**Elastic constant C11 and mean nearest-neighbour distance of crystals that contain antimony**

The table lists 7 crystals that contain antimony with their elastic constant C11 and mean nearest-neighbour distance. We calculate all values with SG4 in VASP 6.6.1.

```json
[
  {"crystal": "InSb (zinc blende)", "C11 (GPa)": 60.77, "mean nearest-neighbour distance (Å)": 2.821},
  {"crystal": "Ga2In5Sb7 (R3m)", "C11 (GPa)": 75.14, "mean nearest-neighbour distance (Å)": 2.745},
  {"crystal": "In4GeSb2Te (I-42m)", "C11 (GPa)": 58.92, "mean nearest-neighbour distance (Å)": 2.703},
  {"crystal": "Ga3InSb4 (P-43m)", "C11 (GPa)": 72.92, "mean nearest-neighbour distance (Å)": 2.674},
  {"crystal": "GaHgSbTe (R3m)", "C11 (GPa)": 73.82, "mean nearest-neighbour distance (Å)": 2.673},
  {"crystal": "GaHgSbSe (R3m)", "C11 (GPa)": 81.98, "mean nearest-neighbour distance (Å)": 2.554},
  {"crystal": "Al4GaSb2As3 (I-4m2)", "C11 (GPa)": 118.01, "mean nearest-neighbour distance (Å)": 2.518}
]
```

The elastic constant C11 of Al4GaSb2As3 is 118.01 GPa. This is the highest value here. The lowest value belongs to In4GeSb2Te, at 58.92 GPa. The table shows a trend. The elastic constant C11 is usually lower in crystals whose mean nearest-neighbour distance is larger. An exception is Ga2In5Sb7 against Ga3InSb4: Ga2In5Sb7 has the larger mean nearest-neighbour distance of the two (2.745 Å against 2.674 Å), yet its elastic constant C11 of 75.14 GPa is higher than that of Ga3InSb4 (72.92 GPa).